Band gap and lattice parameter a of crystals of space group R3

The table covers 8 crystals of space group R3. Its columns give the band gap and lattice parameter a, as calculated with PW91 in SIESTA 5.4.2. The mean atomic mass comes from the formula alone, not from the calculations.

| crystal | mean atomic mass (u) | band gap (eV) | a (Å) |
|---|---|---|---|
| V3AlO6 | 28 | 0.000 | 5.8637 |
| Sc2AlGaO6 | 28 | 4.437 | 5.1703 |
| V3GaO6 | 32 | 0.000 | 5.9054 |
| Sc2AlInO6 | 33 | 3.260 | 5.2797 |
| ScAlIn2O6 | 40 | 2.268 | 5.3502 |
| SrCa2Ga3Ge3H3 | 50 | 0.629 | 7.2663 |
| Ta3Nb3AlPt | 130 | 0.000 | 7.3477 |
| Nb3AlPtW3 | 132 | 0.000 | 7.2476 |

Most crystals with a larger lattice parameter a show a smaller band gap. SrCa2Ga3Ge3H3 goes against this tendency when set beside V3AlO6. Its lattice parameter a is larger (7.2663 Å against 5.8637 Å). Its band gap is larger (0.629 eV against 0.000 eV).